**Calculated band gaps for crystals of space group P-1**

What you see in the table are the band gaps of 13 crystals of space group P-1, calculated with r2SCAN using the unnamed plane-wave code. We took the structures as relaxed with PBEsol and did not relax them again. The column with the mean atomic mass needs no calculation at all. You can read it off the formula.

| crystal | mean atomic mass (u) | band gap (eV) |
|---|---|---|
| CsKAs2F12 | 34 | 6.3 |
| RbKAs2F12 | 31 | 6.2 |
| KTlAs2F12 | 39 | 5.2 |
| LuTa4AgO12 | 67 | 2.7 |
| Na4SnO4 | 31 | 2.7 |
| LuNb4AgO12 | 47 | 2.6 |
| LuV4AgO12 | 38 | 1.6 |
| CuSnF6 | 37 | 1.0 |
| LuAgAs4O12 | 43 | 0.9 |
| Si4GeSn | 51 | 0.6 |
| HfTi2VO8 | 38 | 0.3 |
| GaIn3Te4 | 116 | 0.0 |
| CaZrC4 | 30 | 0.0 |

In the series LuV4AgO12 1.6 eV, LuNb4AgO12 2.6 eV, LuTa4AgO12 2.7 eV we swap one element for the next one down its group, and each swap raises the band gap. Sorting by mean atomic mass tells you little about the band gap. The two don't follow each other in any obvious way in this set. For the 3 crystals that contain potassium, the band gap averages 5.9 eV, compared with 1.2 eV for the remaining ones.